Computed distance to the site's neighbours, density of states near the Fermi level and change in volume per atom for a set of point defects in crystals that contain titanium

This table summarises the distance to the site's neighbours, density of states near the Fermi level and change in volume per atom of 12 point defects in crystals that contain titanium. Each value comes from a PBE calculation run in CP2K.

```
crystal,crystal structure,defect,mean distance to neighbours (Å),DOS within 0.4 eV of the Fermi level (states/eV per atom),change in volume (%)
Ti3CN2,P-3m1,16.7% Hf,2.233,0.37,3.8
Ti4AlSi3,I4/mmm,25% Ta,2.783,0.58,1.9
TiNbGe2,Amm2,25% Ag,2.930,0.68,1.7
Ti3NbC4,R-3m,25% P,2.571,0.34,12.3
TiAl4Cu,Cmmm,"Li-doped, cell of 24 atoms",2.664,0.50,1.0
TiRuO4,P-42_1m,6.25% N,2.081,0.52,1.3
TiMn2,P6_3/mmc,25% Hf,2.864,1.35,2.7
Ti3Mo3Si2C4,P3m1,11.1% Hf,2.223,0.48,1.1
Hf2Ti3N5,R-3m,6.67% C,2.219,0.38,0.5
Ti2Al5,R-3m,5% Si,2.859,0.65,-0.7
Hf2TiC3,P2/m,12.5% Sc,2.332,0.17,0.0
TiMo3N4,P-3m1,6.25% S,2.308,0.42,2.8
```

In terms of change in volume per atom, the extremes are Ti3NbC4 with 25% P (12.3 %) and Ti2Al5 with 5% Si (−0.7 %). Sorting by change in volume per atom does not bring the density of states near the Fermi level into any recognisable order.